Band gaps, crystals of space group Cm that contain nitrogen

Calculated with LDA in GPAW 26.7.0: band gaps for 15 crystals of space group Cm that contain nitrogen. The input structures are r2SCAN relaxed structures. Mean atomic mass is taken from the formula alone.

```
crystal,band gap (eV),mean atomic mass (u)
Al3BN4,3.6,18.5
GaInH6N2F6,4.7,20.8
Sc3AlB2N6,2.1,22.3
Al6SbN5,0.0,29.5
GaAlN2,3.1,31.2
ScAl2Ga2InN6,2.0,36.4
Ga3AlN4,2.5,36.5
Ga4N3F3,0.5,37.8
Y3Sc2Ga3N8,1.4,42.4
Al2GaIn3N6,0.9,46.0
ScGaIn2N4,1.0,50.0
Zr3NbWMoN6,0.0,60.9
Ta3NbN4O4,2.0,63.0
W3Mo2N5,0.0,81.3
Ta2W3N5,0.0,98.3
```

The 3 crystals that contain tungsten have a mean band gap of 0.0 eV, the rest 2.0 eV. Crystals with a larger band gap mostly have a lower mean atomic mass, with some exceptions. Compare Ta3NbN4O4 and Al6SbN5. Ta3NbN4O4 has a larger band gap (2.0 eV vs 0.0 eV), but its mean atomic mass is higher: 63.0 u vs 29.5 u. Some of these crystals exist only on paper, and calculations of this kind do not show which ones can be made.